The elastic constant C12 and mean nearest-neighbour distance of crystals that contain selenium

The following data cover 9 crystals that contain selenium. Their elastic constant C12 and mean nearest-neighbour distance were calculated with Stillinger-Weber, using LAMMPS. The mean atomic mass is not a calculated result but follows from the formula.

```
crystal        structure  C12 (GPa)  mean atomic mass (u)  mean nearest-neighbour distance (Å)
Hg8Te4Se3S          P3m1       37.7                   149                               2.6463
Hg5TeSe2S2           R3m       42.5                   135                               2.5969
Cd4Hg4Te3Se4S        R3m       34.9                   124                               2.6334
Zn4Hg4Te3SeS4       P3m1       53.5                   103                               2.4608
Zn3HgSe4            P3m1       47.4                    89                               2.4709
Cd8TeSe3S4          P3m1       34.5                    87                               2.5665
Zn5Te3Se2            R3m       57.9                    87                               2.5316
Zn6Te4SeS          P-4m2       46.9                    84                               2.5374
Zn6TeSe5            P3m1       60.8                    76                               2.4685
```

Of the crystals listed, Zn6TeSe5 has the highest elastic constant C12 (60.8 GPa) and Cd8TeSe3S4 the lowest elastic constant C12 (34.5 GPa). Where the elastic constant C12 is higher, the mean nearest-neighbour distance is generally smaller. Compare Hg8Te4Se3S with Cd8TeSe3S4: the elastic constant C12 is 37.7 GPa for Hg8Te4Se3S and 34.5 GPa for Cd8TeSe3S4, so higher for Hg8Te4Se3S, whereas the mean nearest-neighbour distance of Hg8Te4Se3S, 2.6463 Å, is larger than that of Cd8TeSe3S4, 2.5665 Å. The 5 crystals that contain zinc have a mean elastic constant C12 of 53.3 GPa, against 37.4 GPa for the rest.